**Table of minimum direct gap and refractive index for crystals of three elements**

Below are 11 crystals of three elements. We calculated their minimum direct gap and refractive index with PBEsol, using VASP 6.6.1. We did not relax the structures with the same method. The relaxation was done before, with PBE.

```
crystal           minimum direct gap (eV)  long-wavelength refractive index
K2SiF6 (Fm-3m)                        7.1                             1.363
SrCa2F6 (I4/mmm)                      6.9                             1.508
BaSr3F8 (Pm-3m)                       6.5                             1.510
Sr3CdF8 (Pm-3m)                       4.7                             1.545
K2NaCl3 (P-3m1)                       4.8                             1.549
Rb2BrCl (P4/mmm)                      4.0                             1.659
Cs2ZrCl6 (Fm-3m)                      3.7                             1.669
Rb2ZrCl6 (Fm-3m)                      3.6                             1.681
SrPbCl4 (R-3m)                        4.0                             1.937
Na3TaSe4 (I-43m)                      1.6                             2.389
Al4AsP3 (Amm2)                        1.3                             2.946
```

Al4AsP3 has the highest refractive index in the table, with 2.946. K2SiF6 has the lowest refractive index, with 1.363. Compare the minimum direct gap and refractive index columns. Mostly, where the minimum direct gap is larger, the refractive index is lower. Take SrPbCl4 and Cs2ZrCl6. The minimum direct gap of SrPbCl4 is larger (4.0 eV vs. 3.7 eV), but its refractive index is higher (1.937 vs. 1.669). This goes against the trend. Split the table into two groups. The 4 crystals that contain fluorine have a mean refractive index of 1.482. The rest have a mean of 1.976.